**Results for crystals that contain zinc: elastic constant C12 and volume per atom**

We calculate elastic constant C12 and volume per atom for 8 crystals that contain zinc with PET-MAD-S 1.6, using UPET, and list them below.

```
crystal        structure  C12 (GPa)  volume per atom (Å³)
ZnO          zinc blende     135.55                11.789
ZnCu6               R-3m      87.16                11.770
TiVZn6            P4/mmm      83.99                13.983
MgZn2BeS4            R3m      49.26                19.021
Zn4CdSeS4            R3m      46.51                21.297
ThZn2             P6/mmm      40.96                21.530
Zn3HgTe2Se2         P3m1      34.18                27.228
Zn5Te4Se             R3m      31.53                27.350
```

Of all entries, ZnCu6 shows the smallest volume per atom, 11.770 Å³, and Zn5Te4Se the largest volume per atom, 27.350 Å³. A larger volume per atom mostly comes with a lower elastic constant C12. Not every pair follows the rule. The volume per atom of ZnO is larger than that of ZnCu6, 11.789 Å³ against 11.770 Å³, yet its elastic constant C12, 135.55 GPa, is higher than that of ZnCu6, 87.16 GPa. Splitting the table gives a mean volume per atom of 25.292 Å³ for the 3 crystals that contain selenium and 15.619 Å³ for the rest.